# A table of Fermi velocity, electron–phonon coupling constant and electron mean free path at 300 K for crystals of space group P3m1

We report the Fermi velocity, electron–phonon coupling constant and electron mean free path at 300 K of 19 crystals of space group P3m1, calculated at the PBEsol level with the unnamed plane-wave code.

```
crystal   mean Fermi velocity (×10⁵ m/s)  electron–phonon coupling λ  electron mean free path at 300 K (nm)
NbMoSiC                              2.7                       0.875                                    1.6
TaMoN                                5.6                       1.322                                    2.2
VMoSiC                               2.5                       0.601                                    2.3
NbMoN                                5.5                       1.152                                    2.5
Ti2AlAg                              2.6                       0.448                                    2.9
NbVCO                                3.1                       0.418                                    4.6
CuPtIrRu                             4.1                       0.455                                    4.8
NiCuRu                               3.1                       0.368                                    5.5
ZrHfCO                               4.2                       0.450                                    6.1
AlRh                                 4.7                       0.372                                    7.3
TiMoN                                5.0                       0.365                                    7.5
TaNbN                                6.4                       0.457                                    7.6
AgRh                                 3.4                       0.291                                    7.6
NiAuPdSn                             4.7                       0.333                                    8.1
NbWCN                                3.9                       0.290                                    9.9
TaWC                                 6.7                       0.326                                   10.7
InAgAuSn                            10.6                       0.452                                   11.0
InCuAuSn                            10.7                       0.362                                   14.2
TaWMo                                7.5                       0.213                                   20.4
```

The electron–phonon coupling constant is largest for TaMoN (1.322) and smallest for TaWMo (0.213). The electron–phonon coupling constant and the electron mean free path at 300 K broadly move in opposite directions: where the electron–phonon coupling constant is larger, the electron mean free path at 300 K is mostly shorter. An exception appears for InAgAuSn and TiMoN, where InAgAuSn has the larger electron–phonon coupling constant (0.452 against 0.365) but a longer electron mean free path at 300 K (11.0 nm against 7.5 nm). NiCuRu and InCuAuSn have nearly the same electron–phonon coupling constant (0.368 and 0.362) but clearly different electron mean free paths at 300 K (5.5 nm and 14.2 nm). Calculations of this kind do not show whether all of these crystals can be made, and some of them exist only on paper.